Here are 14 iodine-doped crystals. For each I give the maximum gap near the Fermi level and distance to the site's neighbours as I calculated them at the r2SCAN+D3(BJ) level with VASP.

| crystal | crystal structure | defect | max. gap near the Fermi level (eV) | mean distance to neighbours (Å) |
|---|---|---|---|---|
| BiSbTe2Se | R3m | I-doped, cell of 30 atoms | 0.28 | 3.2384 |
| Se | P3_221 | I-doped, cell of 27 atoms | 0.28 | 2.9872 |
| ZrTiSeS3 | P3m1 | I-doped, cell of 24 atoms | 0.44 | 2.8418 |
| GaIn3TeSe3 | P3m1 | I-doped, cell of 32 atoms | 0.51 | 2.8636 |
| W4TeSe6S | P3m1 | I-doped, cell of 48 atoms | 0.67 | 2.7610 |
| HfSnSe4 | P-3m1 | I-doped, cell of 24 atoms | 0.75 | 2.9599 |
| Sb2Se3 | Pnma | I-doped, cell of 40 atoms | 0.78 | 3.1574 |
| Hf2PtS6 | P-3m1 | I-doped, cell of 36 atoms | 0.85 | 2.9213 |
| Sn4Se7S | Pm | I-doped, cell of 24 atoms | 0.89 | 3.0467 |
| SnSeS | P2_1/m | I-doped, cell of 24 atoms | 0.96 | 3.0442 |
| Sn3Se4S2 | Cm | I-doped, cell of 27 atoms | 1.00 | 3.0489 |
| Ga3InS4 | P3m1 | I-doped, cell of 32 atoms | 1.16 | 2.9942 |
| Ga2SeS | R3m | I-doped, cell of 28 atoms | 1.61 | 2.7578 |
| H6C6Br3N | P2_1/m | I-doped, cell of 32 atoms | 3.71 | 2.1003 |

I can't find any clear relation between distance to the site's neighbours and maximum gap near the Fermi level in this table. If I take only the 11 crystals that contain selenium, the maximum gap near the Fermi level averages 0.74 eV. The others average 1.91 eV.